Data brief: minimum direct gap and volume per atom of crystals of space group Cmcm

The table lists the minimum direct gap and volume per atom of 9 crystals of space group Cmcm, calculated with HSE06 in the unnamed plane-wave code.

```
crystal  minimum direct gap (eV)  volume per atom (Å³)
SrNiO2                       3.3                 13.95
Ba2SrO3                      4.1                 19.24
YBiSeO2                      2.8                 17.86
InI                          1.9                 38.61
InBr                         2.0                 33.85
LiBF4                       10.9                 11.19
InCl                         2.2                 31.20
NiPbO2                       2.6                 16.83
BaNiO2                       2.8                 15.75
```

- On the whole, the minimum direct gap falls as the volume per atom rises.
- Ba2SrO3 and BaNiO2 run against this: Ba2SrO3 has the larger volume per atom (19.24 Å³ against 15.75 Å³), yet its minimum direct gap is larger, 4.1 eV against 2.8 eV.
- Values of minimum direct gap range from 1.9 eV for InI to 10.9 eV for LiBF4.